We calculate net spin moment per atom and formation energy for 10 crystals of space group I4mm with PBEsol, using the unnamed code, and list them below. Unlike the other values, the mean atomic mass follows directly from the formula.

\begin{tabular}{lrrr}
\hline
crystal & net moment per atom (μB) & mean atomic mass (u) & formation energy (eV/atom) \\
\hline
Ba3ZrOsO7 & 0.02 & 67.12 & -2.608 \\
Ca3ZrOsO7 & 0.01 & 42.81 & -2.524 \\
KNaNiF4 & 0.00 & 28.11 & -2.281 \\
SrMnOsO4 & 0.70 & 56.68 & -1.417 \\
Fe2SiGe3 & 0.05 & 59.61 & -0.209 \\
AlIn3Co2Ni2 & 0.17 & 75.84 & -0.124 \\
Sr2Mn2ZnBi3 & 0.88 & 122.18 & -0.110 \\
Fe2CoPd2 & 1.63 & 76.69 & 0.016 \\
CoNiCu & 0.73 & 60.39 & 0.064 \\
NdBC & 0.95 & 55.69 & 0.207 \\
\hline
\end{tabular}

The formation energy ranges from −2.608 eV/atom for Ba3ZrOsO7 to 0.207 eV/atom for NdBC. A larger net spin moment per atom mostly goes with a higher formation energy. Compare Ba3ZrOsO7 with KNaNiF4: the net spin moment per atom of Ba3ZrOsO7 is larger at 0.02 μB (against 0.00 μB), but its formation energy of −2.608 eV/atom is lower than the −2.281 eV/atom of KNaNiF4. Averaged over the 3 crystals that contain osmium, the formation energy is −2.183 eV/atom. The others average −0.348 eV/atom.